# Computed densities of states near the Fermi level in crystals that contain indium

The table lists the densities of states near the Fermi level of 16 crystals that contain indium, calculated with PW91 in VASP 6.6.1. The calculations start from structures that had already been relaxed with PBEsol. Mean atomic masses are given for reference. They follow from the chemical formulas and are not results of the calculations.

```
crystal	mean atomic mass (u)	DOS within 0.2 eV of the Fermi level (states/eV per atom)
InBi (P4/nmm)	161.90	0.271
In2Au3Sn (C2/m)	156.54	0.287
AgInTe2 (R3m)	119.47	0.475
InTlAs2 (P4/mmm)	117.26	0.397
InAuAs2 (P4/mmm)	115.41	0.465
In2Ag (I4/mcm)	112.50	0.390
GaInSb2 (R3m)	107.02	0.024
In6FeMo (C2/m)	105.09	0.584
AlIn5Pd3 (P3m1)	102.26	0.362
In2CoCu (P-6m2)	88.03	0.709
AlIn5Ni3 (P3m1)	86.35	0.427
GaInAs2 (P4/mmm)	83.60	0.372
In3AsN2 (P3m1)	74.57	0.163
AlInAs2 (P4/mmm)	72.91	0.350
Li4InAg2Bi (R3m)	70.91	0.253
Li2InPd (F-43m)	58.78	0.368
```

The density of states near the Fermi level ranges from 0.024 states/eV per atom for GaInSb2 to 0.709 states/eV per atom for In2CoCu. The mean atomic mass does not follow the density of states near the Fermi level in any clear way for these crystals. For AlIn5Pd3 the density of states near the Fermi level is 0.362 states/eV per atom and for Li2InPd it is 0.368 states/eV per atom, almost the same. Their mean atomic mass, at 102.26 u and 58.78 u, is clearly different.